Values of electron affinity and surface energy for a set of films that contain zinc

Each row of the table is one of 7 films that contain zinc. The electron affinity and surface energy are given for each. The calculations used PW91 and were run in SIESTA.

```
crystal	crystal structure	film	electron affinity (eV)	surface energy (J/m²)
Mg2ZnO3(001)	Immm	13.6 Å	2.627	2.2
MgZnO2(11-20)	P3m1	8.2 Å	3.568	1.3
ZnO(10-10)	wurtzite	11.4 Å	4.843	1.1
ZnCdO2(110)	P4/mmm	4.5 Å	4.529	0.6
ZnS2(001)	Pa-3	9.0 Å	3.752	0.3
MgZnTe2(100)	Pmn2_1	6.7 Å	2.994	0.3
ZnCdTe2(11-20)	R3m	9.0 Å	3.744	0.2
```

Now compare electron affinity and surface energy. In this table there is no clear relation between them. Start with the extremes. Mg2ZnO3(001) has the highest surface energy in the table, at 2.2 J/m². ZnCdTe2(11-20) has the lowest, at 0.2 J/m². Split the table in two. The 4 crystals that contain oxygen have a mean surface energy of 1.3 J/m². The others have a mean of 0.3 J/m².